### Results for crystals that contain gallium: Young's modulus and longitudinal speed of sound

For 15 crystals that contain gallium we compute the Young's modulus and longitudinal speed of sound with PBEsol in VASP. The table gives the values.

```
crystal                    Young's modulus (GPa)  longitudinal speed of sound (km/s)
GaAsS4 (I-4)                               33.78                                 3.5
GaCuTe2 (I-42d)                            68.86                                 3.9
GaTlAsP (Pmm2)                             82.51                                 4.1
Ga5Sb2As2P (R3m)                           90.70                                 4.6
Ga3CuP2Te2 (P-4m2)                         91.24                                 4.7
GaAs (wurtzite)                           106.56                                 4.9
Sc2GaInO6 (P-3m1)                         121.81                                 6.7
GaWBiO6 (P312)                            162.02                                 5.3
Zn2GaIn3O8 (R-3m)                         168.31                                 6.1
ScAlGaBiO6 (R3)                           201.32                                 6.2
Al2Ga2GeO8 (C2/m)                         230.54                                 7.7
LuGaO3 (cubic perovskite)                 267.33                                 6.2
GaAl3N4 (P-4m2)                           290.04                                 9.4
Ga2InN3 (Immm)                            302.24                                 6.9
GaBN2 (P-4m2)                             438.98                                 9.7
```

Sorting by longitudinal speed of sound, we find that the Young's modulus mostly rises along with it. A comparison of Sc2GaInO6 and Zn2GaIn3O8 runs against this tendency. Sc2GaInO6 has the higher longitudinal speed of sound of the two (6.7 km/s against 6.1 km/s), while its Young's modulus (121.81 GPa) is lower than that of Zn2GaIn3O8 (168.31 GPa). Grouping the 3 crystals that contain nitrogen gives a mean Young's modulus of 343.75 GPa. Outside this group the mean is 135.41 GPa.